## Single layers that contain chlorine: calculated net spin moment per atom and ionisation energy

Calculations with r2SCAN in GPAW were carried out for 7 single layers that contain chlorine, and the resulting net spin moment per atom and ionisation energy are collected below.

| crystal | net moment per atom (μB) | ionisation energy (eV) |
|---|---|---|
| Mg2Fe2I5BrCl2 | 0.7 | 5.43 |
| TiCl3 | 0.2 | 5.76 |
| VClO | 0.7 | 5.82 |
| CrClO | 1.0 | 6.49 |
| VCrCl6 | 0.6 | 6.80 |
| CoCl2 | 1.0 | 6.84 |
| FeClO | 1.7 | 7.20 |

On the whole, the ionisation energy is higher where the net spin moment per atom is larger, although the tendency is not strict. One departure from this is found for Mg2Fe2I5BrCl2 compared with VCrCl6. The net spin moment per atom is larger for Mg2Fe2I5BrCl2 (0.7 μB against 0.6 μB), but the ionisation energy is lower (5.43 eV against 6.80 eV). Averaged over the 3 crystals that contain oxygen, the net spin moment per atom is 1.1 μB. For the remaining crystals the average is 0.6 μB. At the ends of the range of the net spin moment per atom stand FeClO (1.7 μB) and TiCl3 (0.2 μB).